Here are 7 crystals of space group P2_12_12 that contain oxygen with their formation energy, electronic permittivity and density. The values come from PBEsol calculations run in VASP. The mean atomic mass doesn't come out of the calculations at all. It is fixed by the formula.

| crystal | formation energy (eV/atom) | mean atomic mass (u) | electronic relative permittivity | density (g/cm³) |
|---|---|---|---|---|
| SiGeO4 | -2.241 | 27.5 | 4.0 | 5.39 |
| HfTiO4 | -3.374 | 48.4 | 6.1 | 7.24 |
| NaAgH2O2 | -0.951 | 27.5 | 4.1 | 4.28 |
| ZrSiO4 | -2.977 | 30.6 | 4.7 | 5.07 |
| NbAlO4 | -2.872 | 30.6 | 5.5 | 5.02 |
| HfSnO4 | -2.689 | 60.2 | 4.7 | 8.35 |
| SnSiO4 | -2.138 | 35.1 | 4.1 | 5.99 |

There is a general tendency for the electronic permittivity to be lower where the formation energy is higher, with some exceptions. NaAgH2O2 doesn't fit that tendency. Its formation energy is higher than that of SiGeO4 (-0.951 eV/atom against -2.241 eV/atom), yet its electronic permittivity is higher (4.1 against 4.0). For the 3 crystals that contain silicon, the mean electronic permittivity is 4.3. For all the others it is 5.1. Of all the crystals listed, HfTiO4 has the highest electronic permittivity and SiGeO4 the lowest electronic permittivity: 6.1 and 4.0, respectively.